The table below lists the band gap, density and density of states near the Fermi level of 9 crystals that contain magnesium, all calculated with PBEsol in Quantum ESPRESSO 7.5.

```
crystal,structure,band gap (eV),density (g/cm³),DOS within 0.2 eV of the Fermi level (states/eV per atom)
LaMg2,P6_3/mmc,0.0,3.908,1.0
MgInNi2,Heusler,0.0,7.536,0.6
MgN2,I4/mmm,0.0,2.957,0.5
Mg4As2Se,P4/mmm,0.0,3.418,0.4
MgAl2,CdI2 type,0.0,2.395,0.4
MgInSb,half-Heusler,0.0,5.030,0.4
MgGaAgPt,F-43m,0.0,10.383,0.3
MgAuAs,P6_3mc,0.0,8.546,0.2
MgH2,fluorite,0.0,1.661,0.1
```

At one end of the range stands MgGaAgPt, whose density of 10.383 g/cm³ is the highest in the table, and at the other end MgH2, with 1.661 g/cm³. No evident connection between the density of states near the Fermi level and the density emerges from these data. The band gaps obtained with PBEsol are, as a rule, smaller than those found by measurement.